Computed Young's modulus and bulk modulus across crystals of three elements

The table lists the Young's modulus and bulk modulus of 8 crystals of three elements, calculated with PBE in the unnamed code.

```
crystal	Young's modulus (GPa)	bulk modulus (GPa)
WMo3N4 (P2/m)	574.29	358.4
Sc3Ga2N5 (Immm)	253.82	199.2
SrTiO3 (cubic perovskite)	269.36	170.4
FeNiF4 (Cmmm)	89.78	103.3
Ge4Se3S (Pm-3m)	108.63	59.0
Ga3BiAs2 (I-4m2)	70.62	49.5
Mg3SbAs (Pmm2)	56.70	39.7
NbVS4 (Pmma)	42.29	32.2
```

Crystals with a higher bulk modulus mostly have a higher Young's modulus as well, though not without exception. Compare Sc3Ga2N5 and SrTiO3: the bulk modulus is 199.2 GPa for Sc3Ga2N5 and 170.4 GPa for SrTiO3, yet the Young's modulus of Sc3Ga2N5, 253.82 GPa, is lower than that of SrTiO3, 269.36 GPa. The bulk modulus ranges from 32.2 GPa for NbVS4 to 358.4 GPa for WMo3N4.